### Crystals that contain arsenic: calculated density, band gap and volume per atom

Using VASP 6.6.1, we computed the density, band gap and volume per atom of 13 crystals that contain arsenic at the BLYP level. The results are listed in the table. The column for the mean atomic mass contains values derived from the chemical formulae, not from the calculations.

| crystal | structure | density (g/cm³) | band gap (eV) | mean atomic mass (u) | volume per atom (Å³) |
|---|---|---|---|---|---|
| WSiAs | P4/nmm | 9.53 | 0.000 | 95.62 | 16.66 |
| TaSiAs | P4/nmm | 9.11 | 0.000 | 94.65 | 17.26 |
| Ga4SbAs3 | P-43m | 4.82 | 0.000 | 78.18 | 26.96 |
| GaAs | zinc blende | 4.75 | 0.000 | 72.32 | 25.28 |
| NbSiAs | P4/nmm | 6.27 | 0.000 | 65.30 | 17.29 |
| RbCa2AsSe | I-4m2 | 2.47 | 0.351 | 63.90 | 42.90 |
| Al4SbAs3 | P-43m | 3.60 | 0.804 | 56.81 | 26.20 |
| Sr2Ti2As2OF2 | I4/mmm | 4.64 | 0.000 | 52.76 | 18.86 |
| LiZnAs | half-Heusler | 4.34 | 0.221 | 49.08 | 18.80 |
| BAs | zinc blende | 4.90 | 1.455 | 42.87 | 14.54 |
| Li2Zn2AsP | P-4m2 | 3.91 | 0.660 | 41.76 | 17.75 |
| NaBeAs | P6_3/mmc | 2.99 | 1.348 | 35.64 | 19.76 |
| B2AsP | P-4m2 | 3.99 | 1.331 | 31.88 | 13.27 |

In general, the band gap decreases as the mean atomic mass increases, so that a higher mean atomic mass mostly goes with a smaller band gap. Comparing RbCa2AsSe and Sr2Ti2As2OF2 shows a deviation from this behaviour, since RbCa2AsSe combines a higher mean atomic mass (63.90 u against 52.76 u) with a band gap that is larger (0.351 eV against 0.000 eV). The 3 crystals that contain silicon have a mean band gap of 0.000 eV, compared with 0.617 eV for the remaining crystals.